## Crystals of three elements: calculated formation energy, mean nearest-neighbour distance and density

Listed below are 9 crystals of three elements together with their formation energy, mean nearest-neighbour distance and density. These quantities were computed at the PBEsol level, and VASP was used for all calculations.

| crystal | structure | formation energy (eV/atom) | mean nearest-neighbour distance (Å) | density (g/cm³) |
|---|---|---|---|---|
| NiAu3Sn4 | Pmma | −0.2195 | 2.70 | 11.2 |
| Fe5Co4Pt | P4/mmm | −0.0425 | 2.44 | 10.3 |
| LaAuGe | P6_3mc | −0.9070 | 2.78 | 9.9 |
| HgGeN2 | P3m1 | 0.5312 | 1.94 | 9.1 |
| La2In8Rh | P4/mmm | −0.5069 | 3.05 | 8.0 |
| SrLaBi | Imm2 | −0.6762 | 3.37 | 6.9 |
| Ge2TeS3 | R-3m | −0.1439 | 2.48 | 4.8 |
| Na2Zn3Te4 | P-43m | −0.3998 | 2.77 | 4.7 |
| ZrSi5Ge6 | Pmm2 | 0.1472 | 2.41 | 4.1 |

The formation energy ranges from −0.9070 eV/atom for LaAuGe to 0.5312 eV/atom for HgGeN2. A higher formation energy is generally accompanied by a smaller mean nearest-neighbour distance, although the trend is not strict. Contrary to this tendency, La2In8Rh has a higher formation energy than LaAuGe (−0.5069 eV/atom against −0.9070 eV/atom), while its mean nearest-neighbour distance is larger (3.05 Å against 2.78 Å). For the 3 crystals that contain lanthanum, the formation energy averages −0.6967 eV/atom, against −0.0212 eV/atom for all other entries.